**Mean nearest-neighbour distance and band gap for a set of sheets that contain tin**

For 14 sheets that contain tin, we calculated the mean nearest-neighbour distance and band gap with r2SCAN+D3(BJ), using the unnamed plane-wave code. The results are collected in the table below.

```
crystal              form  mean nearest-neighbour distance (Å)  band gap (eV)
SnF4             4 layers                               1.9443          4.372
CuSnO2           4 layers                               1.9969          0.000
NbSnSeS3         2 layers                               2.4758          0.000
NbSnS4       single layer                               2.4985          0.000
Pt2SnSe3S3   single layer                               2.4997          0.725
TiSn3SeS7        2 layers                               2.5002          0.792
ZnSnSe2      single layer                               2.5464          1.541
ZrSnS4           2 layers                               2.5545          0.577
SnS2             3 layers                               2.5696          1.835
GeSn2Se5S    single layer                               2.5840          0.802
Ga2SnI6          4 layers                               2.6288          2.258
Sn3Se5S      single layer                               2.6643          1.139
Sn4Te3Se2S3  single layer                               2.6886          0.000
ZrSnTe4      single layer                               2.9153          0.000
```

We see no clear connection between the mean nearest-neighbour distance and the band gap among these crystals.